Crystals with the rock-salt structure: calculated minimum direct gap and mean nearest-neighbour distance

Using CP2K 2026.2 at the PBE+D4 level, I obtained the minimum direct gap and mean nearest-neighbour distance for 9 crystals with the rock-salt structure, as tabulated below. Note on the mass column: these values follow from the formulas and were not computed.

```
crystal  mean atomic mass (u)  minimum direct gap (eV)  mean nearest-neighbour distance (Å)
LiCl                       21                    6.466                                2.541
NaCl                       29                    4.976                                2.834
MgTe                       76                    2.105                                2.971
RbH                        43                    2.914                                2.976
NaBr                       51                    4.125                                2.978
KCl                        37                    5.137                                3.155
KBr                        60                    4.374                                3.306
RbCl                       60                    4.888                                3.323
RbBr                       83                    4.222                                3.473
```

Crystals with a higher mean atomic mass tend to have a larger mean nearest-neighbour distance as well. An exception: MgTe has a higher mean atomic mass than KCl (76 u against 37 u), yet its mean nearest-neighbour distance of 2.971 Å is smaller than the 3.155 Å of KCl. The mean nearest-neighbour distance increases monotonically in the series NaBr 2.978 Å, KBr 3.306 Å, RbBr 3.473 Å. RbBr shows the largest mean nearest-neighbour distance in the table, 3.473 Å, while LiCl shows the smallest, 2.541 Å.